This table gives calculated mean nearest-neighbour distance and density for 11 crystals of space group Cm that contain antimony. The method is LDA, and the calculations were done in CP2K 2026.2.

```
crystal       mean nearest-neighbour distance (Å)  density (g/cm³)
Al2InSb2As                                 2.5467             4.85
AlGa2InSb3As                               2.5625             5.38
AlGa2BSb4                                  2.4459             5.50
AlGa4InSb6                                 2.6352             5.52
GaIn5Sb3As3                                2.6388             5.76
BiSb3Te3SeS2                               2.8821             6.56
In2Sb2Te5Se                                2.8801             6.71
BiSbCl                                     2.6979             6.86
BiSb3Te3Se3                                2.9315             6.87
BiSbBr                                     2.8017             7.27
BiSbI                                      2.9254             7.41
```

BiSb3Te3Se3 has the largest mean nearest-neighbour distance in the table, 2.9315 Å. The smallest mean nearest-neighbour distance belongs to AlGa2BSb4, at 2.4459 Å. Crystals with a larger mean nearest-neighbour distance tend to have a higher density as well.

BiSb3Te3SeS2 and BiSbCl go against this. Although BiSb3Te3SeS2 has the larger mean nearest-neighbour distance of the two (2.8821 Å and 2.6979 Å), its density of 6.56 g/cm³ is lower than the 6.86 g/cm³ of BiSbCl. One element is exchanged down its group, and the mean nearest-neighbour distance goes up with each exchange: BiSbCl 2.6979 Å, BiSbBr 2.8017 Å, BiSbI 2.9254 Å.